This table contains 14 crystals with the cubic perovskite structure together with their elastic constant C11, bulk modulus and lattice parameter a, each calculated with MACE-MPA-0 as implemented in MACE.

| crystal | C11 (GPa) | bulk modulus (GPa) | a (Å) |
|---|---|---|---|
| YAlO3 | 346.3 | 191.16 | 3.7114 |
| LaAlO3 | 334.1 | 200.42 | 3.8146 |
| GdGaO3 | 309.7 | 185.43 | 3.8562 |
| MgSnO3 | 312.2 | 163.95 | 4.0221 |
| SrSnO3 | 273.7 | 139.70 | 4.1091 |
| SrHfO3 | 333.0 | 163.80 | 4.1405 |
| MgPbO3 | 262.0 | 126.61 | 4.1749 |
| CdPbO3 | 205.8 | 96.84 | 4.1947 |
| PaBaO3 | 193.3 | 103.60 | 4.4818 |
| SrGeS3 | 111.6 | 56.00 | 4.8153 |
| SrHfS3 | 146.4 | 74.17 | 4.9652 |
| BaTiSe3 | 78.6 | 50.83 | 5.0601 |
| SrHfSe3 | 118.9 | 63.63 | 5.1950 |
| CsCdBr3 | 42.2 | 23.45 | 5.6448 |

In general, the elastic constant C11 is higher where the bulk modulus is higher. GdGaO3 and SrHfO3 do not follow this trend. GdGaO3 has the higher bulk modulus (185.43 GPa against 163.80 GPa), but its elastic constant C11 is lower (309.7 GPa against 333.0 GPa).

With 346.3 GPa, the elastic constant C11 of YAlO3 is the highest in the set. With 42.2 GPa, that of CsCdBr3 is the lowest. Grouping the table by whether the crystals contain oxygen gives a mean elastic constant C11 of 285.6 GPa for those 9 crystals and 99.5 GPa for the others.